Crystals of space group Pm: minimum direct gap, mean nearest-neighbour distance and formation energy

For 11 crystals of space group Pm, rev-vdW-DF2 calculations in VASP yield the minimum direct gap, mean nearest-neighbour distance and formation energy shown in the table.

```
crystal      minimum direct gap (eV)  mean nearest-neighbour distance (Å)  formation energy (eV/atom)
WMoO6                           2.30                               1.7876                     -2.1485
SnPb3O4                         1.66                               2.2166                     -1.2948
CrMo3O12                        1.35                               1.7404                     -1.9665
Ge3SnS4                         1.19                               2.4814                     -0.4380
W4Te5Se3                        0.90                               2.6297                     -0.2171
Mo4Te5Se3                       0.87                               2.6243                     -0.3969
WMo3Te6Se2                      0.84                               2.6392                     -0.3039
W2Mo2Te7S                       0.78                               2.6523                     -0.2400
Ga3SbTe4Se2                     0.47                               2.6512                     -0.2271
HfSeS                           0.42                               2.5836                     -1.5367
GaIn3Se4                        0.17                               2.5979                     -0.4911
```

W2Mo2Te7S has the largest mean nearest-neighbour distance in the table, at 2.6523 Å, and CrMo3O12 the smallest, at 1.7404 Å. The mean nearest-neighbour distance and the formation energy mostly increase together across the table. W2Mo2Te7S and W4Te5Se3 go the other way. W2Mo2Te7S has the larger mean nearest-neighbour distance, 2.6523 Å against 2.6297 Å, and still its formation energy is lower, -0.2400 eV/atom against -0.2171 eV/atom. HfSeS and GaIn3Se4 share almost the same mean nearest-neighbour distance (2.5836 Å, 2.5979 Å) and still differ clearly in formation energy (-1.5367 eV/atom, -0.4911 eV/atom).

Whether all of these crystals can be made lies outside what these calculations show, and some of them exist only on paper.